Computed densities of states near the Fermi level for crystals of three elements

The densities of states near the Fermi level given here for 13 crystals of three elements are results of LDA calculations run in GPAW. All crystal structures had previously been relaxed using PBEsol. The mean atomic mass is fixed by the formula of each crystal.

\begin{tabular}{lrrr}
\hline
crystal & structure & mean atomic mass (u) & DOS within 0.2 eV of the Fermi level (states/eV per atom) \\
\hline
CeIr3B & Pm-3m & 145.5 & 2.59 \\
Co2CuRu & Imm2 & 70.6 & 1.41 \\
Cr3GaN & Pm-3m & 47.9 & 1.01 \\
WMoN2 & Pmc2\_1 & 77.0 & 0.41 \\
Al4Ni3Pt & P4/mmm & 59.9 & 0.41 \\
NiCu4Ag3 & Pmm2 & 79.6 & 0.31 \\
NiIr3Si4 & R3 & 93.5 & 0.29 \\
Cu2AgSn & Amm2 & 88.4 & 0.26 \\
Li2TlCd & F-43m & 82.7 & 0.25 \\
TaSi4C5 & P3m1 & 35.3 & 0.23 \\
HfTiSe4 & Cmmm & 90.4 & 0.16 \\
TaNb4N5 & P-6m2 & 62.3 & 0.10 \\
Ga4BiAs3 & Pmm2 & 89.1 & 0.02 \\
\hline
\end{tabular}

The density of states near the Fermi level and the mean atomic mass appear unrelated across these crystals.